**Films that contain antimony: electron affinity, mean nearest-neighbour distance and ionisation energy**

For 15 films that contain antimony, the electron affinity, mean nearest-neighbour distance and ionisation energy given here were calculated with PBEsol, using VASP.

\begin{tabular}{lrrrrr}
\hline
crystal & crystal structure & film & electron affinity (eV) & mean nearest-neighbour distance (Å) & ionisation energy (eV) \\
\hline
Al2Ga2SbAsP2(010) & Cm & 6.0 Å & 5.1 & 2.3954 & 5.20 \\
Al4Sb2AsP(010) & Cm & 8.3 Å & 4.3 & 2.4573 & 5.13 \\
Al2Ga3Sb3As2(010) & Cm & 6.3 Å & 4.9 & 2.5147 & 4.92 \\
Ga5SbAs4(11-20) & R3m & 8.1 Å & 4.0 & 2.4600 & 4.85 \\
PdSbSe(001) & P2\_13 & 6.3 Å & 4.7 & 2.5641 & 4.81 \\
Ga2In3Sb5(100) & C2 & 15.1 Å & 4.2 & 2.7594 & 4.73 \\
Ga3SbAs2(010) & Imm2 & 18.6 Å & 4.1 & 2.4820 & 4.54 \\
LiSbS2(001) & C2/c & 8.2 Å & 4.0 & 2.5232 & 4.47 \\
Zn2Si2BiSb2As(11-20) & – & 8 Å, Bi at the surface & 4.3 & 2.4671 & 4.43 \\
Ge2Sb2Te5(010) & Cm & 6.0 Å & 3.9 & 2.7360 & 4.38 \\
BiSb3(11-20) & R3m & 8.7 Å & 4.2 & 2.9200 & 4.31 \\
BiSbTe4(010) & C2/m & 9.2 Å & 4.0 & 2.8695 & 4.14 \\
ScNiSb(110) & half-Heusler & 12.8 Å & 3.8 & 2.5494 & 3.91 \\
SrCd2SbP(11-20) & – & 9 Å, P at the surface & 3.2 & 2.7502 & 3.68 \\
BaCdSbF(100) & P4/nmm & 6.8 Å & 2.9 & 2.6724 & 3.24 \\
\hline
\end{tabular}

The electron affinity ranges from 2.9 eV for BaCdSbF(100) to 5.1 eV for Al2Ga2SbAsP2(010). Taken as a whole, the data suggest that a larger electron affinity is usually accompanied by a higher ionisation energy. An exception is Zn2Si2BiSb2As(11-20) compared with Ga5SbAs4(11-20): its electron affinity is larger, 4.3 eV against 4.0 eV, yet its ionisation energy, 4.43 eV, is lower than the 4.85 eV of Ga5SbAs4(11-20). A mean electron affinity of 4.8 eV is found for the 3 entries that contain aluminium, compared with 3.9 eV for the rest of the table.